**Maximum shift of a host atom and outward shift of the neighbours for point defects in crystals that contain tin: calculated values**

Here we have 11 point defects in crystals that contain tin. Their maximum shift of a host atom and outward shift of the neighbours were computed with PBEsol, using GPAW 26.7.0.

| crystal | crystal structure | defect | max. shift of a host atom (Å) | mean outward shift of neighbours (Å) |
|---|---|---|---|---|
| SiGe4Sn3 | P3m1 | Ge-on-Si antisite, cell of 32 atoms | 0.04 | 0.033 |
| Si3Ge2Sn | P3m1 | Ge-on-Si antisite (next to 1 Ge and 3 Sn), cell of 24 atoms | 0.04 | 0.032 |
| GeSnTe2 | P4/mmm | Ge vacancy, cell of 31 atoms | 0.08 | 0.079 |
| GeSn3O8 | Cmmm | Sn vacancy (site 1 of 2), cell of 23 atoms | 0.11 | 0.063 |
| Ge4SnTe5 | Cm | Sn-on-Ge antisite (site 2 of 4), cell of 30 atoms | 0.12 | 0.095 |
| SnPb2Se3 | P-3m1 | Se vacancy (next to 6 Pb), cell of 23 atoms | 0.13 | −0.093 |
| Ge7Sn | P3m1 | Sn-on-Ge antisite (site 3 of 7), cell of 32 atoms | 0.14 | 0.108 |
| InAu2Sn2Sb | P-4m2 | Sb vacancy, cell of 23 atoms | 0.19 | 0.022 |
| GeSn2Te2Se | P3m1 | Ge-on-Te antisite (next to 3 Ge and 3 Sn), cell of 24 atoms | 0.34 | −0.237 |
| SnSiO4 | Cmmm | Sn vacancy, +1% biaxial strain in the (001) plane, cell of 23 atoms | 0.36 | 0.120 |
| Si2Ge3Sn | I-4m2 | Sn vacancy, cell of 29 atoms | 0.59 | −0.493 |

Of all entries, the Sn vacancy in SnSiO4 has the largest outward shift of the neighbours, at 0.120 Å, and the Sn vacancy in Si2Ge3Sn the smallest, at −0.493 Å. Knowing the outward shift of the neighbours of a crystal here tells you little about its maximum shift of a host atom.